We calculated the volume per atom and maximum atomic spin moment of 10 crystals of space group P-3m1 that contain tungsten with PBE. The calculations used VASP 6.6.1. The table gives the results. Unlike the other columns, the mean atomic mass needs no calculation. The formula gives it.

```
crystal   volume per atom (Å³)  max. spin moment of an atom (μB)  mean atomic mass (u)
TaCo4W                    12.3                              0.00                   100
CrWN2                      9.3                              0.12                    66
WMoSb2                    21.7                              0.31                   131
TaCr3FeW                  13.2                              1.04                    96
Nb2CrWN4                  10.2                              1.18                    60
CrFe4W                    11.7                              1.26                    77
VWSb2                     21.4                              1.61                   120
TaFe4W                    12.6                              1.65                    98
Ti2CrWN4                   9.6                              1.85                    48
CrWSb2                    21.0                              3.01                   120
```

For maximum atomic spin moment, CrWSb2 stands at the top with 3.01 μB. TaCo4W stands at the bottom with 0.00 μB. Here, knowing the volume per atom says little about the maximum atomic spin moment. The volume per atom of WMoSb2 (21.7 Å³) is close to that of VWSb2 (21.4 Å³). The maximum atomic spin moment, however, is 0.31 μB for WMoSb2 and 1.61 μB for VWSb2.